Crystals that contain nitrogen: calculated effective hole mass, effective electron mass and band gap

The table below contains 12 crystals that contain nitrogen, together with their effective hole mass, effective electron mass and band gap as calculated in FLEUR MaX-R8.1 with WC. The geometries used here come from a relaxation carried out beforehand with PBEsol. The mean atomic mass follows from the chemical formula alone and is not a result of the calculations.

| crystal | hole mass (mₑ) | mean atomic mass (u) | electron mass (mₑ) | band gap (eV) |
|---|---|---|---|---|
| Sc6GaInN8 (C2/m) | 0.33 | 35 | 0.3 | 0.6 |
| Sc6AlInN8 (C2/m) | 0.36 | 33 | 0.3 | 0.5 |
| AlB2PN2 (I-4m2) | 0.38 | 18 | 0.3 | 0.9 |
| GaBPN (P3m1) | 0.40 | 31 | 0.2 | 0.4 |
| YInN2 (R-3m) | 0.60 | 58 | 0.2 | 1.7 |
| Sc3Ga2N5 (R-3m) | 0.64 | 34 | 0.4 | 0.9 |
| ScGaInN3 (P3m1) | 0.67 | 45 | 0.4 | 1.5 |
| YAlInN3 (P3m1) | 0.72 | 45 | 0.4 | 1.5 |
| Li9PN2 (R-3m) | 1.12 | 10 | 0.4 | 1.0 |
| YAlN2 (P-4m2) | 1.15 | 36 | 0.3 | 0.8 |
| YAlN2 (P3m1) | 1.88 | 36 | 0.2 | 1.8 |
| ScAlN2 (P-4m2) | 1.94 | 25 | 0.6 | 2.1 |

The effective hole mass ranges from 0.33 mₑ for Sc6GaInN8 to 1.94 mₑ for ScAlN2. Crystals with a larger effective hole mass tend to have a larger band gap as well. One exception concerns YAlN2 (P-4m2) and YInN2. The effective hole mass is larger for YAlN2 (P-4m2) (1.15 mₑ) than for YInN2 (0.60 mₑ), while the band gap of YAlN2 (P-4m2), at 0.8 eV, is smaller than that of YInN2, at 1.7 eV. Among the crystals listed, 5 contain indium. Their mean effective hole mass is 0.54 mₑ, compared with 1.07 mₑ for the rest. These calculations say nothing about whether each crystal can be made. Some of them exist only on paper.